## Crystals that contain hafnium and their densities of states near the Fermi level

The table below lists the densities of states near the Fermi level of 12 crystals that contain hafnium, calculated with PBE in FLEUR MaX-R8.1. Mean atomic masses were taken from the formulas, not from the calculations.

| crystal | structure | mean atomic mass (u) | DOS within 0.2 eV of the Fermi level (states/eV per atom) |
|---|---|---|---|
| HfWC2 | P4/mmm | 96.59 | 0.360 |
| Hf2SnSe6 | Immm | 105.50 | 0.428 |
| HfNb4N5 | I4/mmm | 62.01 | 0.376 |
| ZrHfIrP | Pm | 123.23 | 0.647 |
| ScHf2Nb | Pmm2 | 123.71 | 0.942 |
| HfTi3Si2Ge2 | Pmm2 | 65.44 | 0.521 |
| HfTa2O6 | P-3m1 | 70.71 | 0.333 |
| Zr2HfCN2 | Immm | 66.83 | 0.273 |
| HfTiC2 | P4/mmm | 62.59 | 0.148 |
| Hf3CoRu2As3 | Amm2 | 113.48 | 0.531 |
| ZrHf | WC type | 134.86 | 0.911 |
| HfSi | NiAs type | 103.29 | 0.328 |

- In most cases a crystal with a higher mean atomic mass than another also has a higher density of states near the Fermi level.
- HfTi3Si2Ge2 and HfSi break the rule: HfSi has a higher mean atomic mass (103.29 u against 65.44 u) and still a lower density of states near the Fermi level (0.328 states/eV per atom against 0.521 states/eV per atom).
- Zr2HfCN2 is another exception: its mean atomic mass is higher than that of HfNb4N5 (66.83 u against 62.01 u), yet its density of states near the Fermi level is lower (0.273 states/eV per atom against 0.376 states/eV per atom).
- Averaged over the 3 crystals that contain carbon, the density of states near the Fermi level is 0.260 states/eV per atom. The remaining crystals average 0.557 states/eV per atom.

These calculations say nothing about whether each crystal can actually be made. Some exist only on paper.